**Calculated electron affinity, minimum direct gap and ionisation energy of films with (110) faces**

We begin with a table of 11 films with (110) faces, giving the electron affinity, minimum direct gap and ionisation energy of each as calculated with HSE06@PBE in the program GPAW 26.7.0. The crystal structures had been relaxed beforehand with PBE.

\begin{tabular}{lrrrrr}
\hline
crystal & crystal structure & film & electron affinity (eV) & minimum direct gap (eV) & ionisation energy (eV) \\
\hline
GaAs(110) & – & 10 Å, As at the surface & 3.88 & 1.506 & 5.3 \\
Si(110) & diamond & 15.5 Å, H-capped & 3.48 & 1.513 & 5.0 \\
HfGeTe4(110) & Cmc2\_1 & 7.7 Å & 4.10 & 1.000 & 5.1 \\
GaP(110) & zinc blende & 5.8 Å & 4.71 & 1.601 & 5.9 \\
LiInTe2(110) & I-42d & 9.2 Å & 3.70 & 2.382 & 6.1 \\
K2SiF6(110) & Fm-3m & 5.8 Å & 1.27 & 8.795 & 10.1 \\
NaCl(110) & – & 8 Å, Na at the surface & 1.80 & 5.596 & 7.4 \\
LiGaS2(110) & I-42d & 6.0 Å & 3.15 & 3.796 & 6.9 \\
ZnTe(110) & zinc blende & 17.5 Å & 3.47 & 2.198 & 5.7 \\
BN(110) & zinc blende & 5.1 Å & 3.35 & 4.876 & 7.4 \\
NbBO4(110) & I4\_1/amd & 6.7 Å & 4.37 & 4.812 & 9.1 \\
\hline
\end{tabular}

Looking down the electron affinity column, the values run from 1.27 eV for K2SiF6(110) up to 4.71 eV for GaP(110). Crystals with a larger minimum direct gap tend, on the whole, to have a smaller electron affinity. This does not hold for every pair. Although the minimum direct gap of NbBO4(110) (4.812 eV) is larger than that of Si(110) (1.513 eV), the electron affinity of NbBO4(110) is larger: 4.37 eV against 3.48 eV. Likewise, GaP(110) has a larger minimum direct gap than GaAs(110) (1.601 eV and 1.506 eV respectively), while its electron affinity is larger (4.71 eV and 3.88 eV).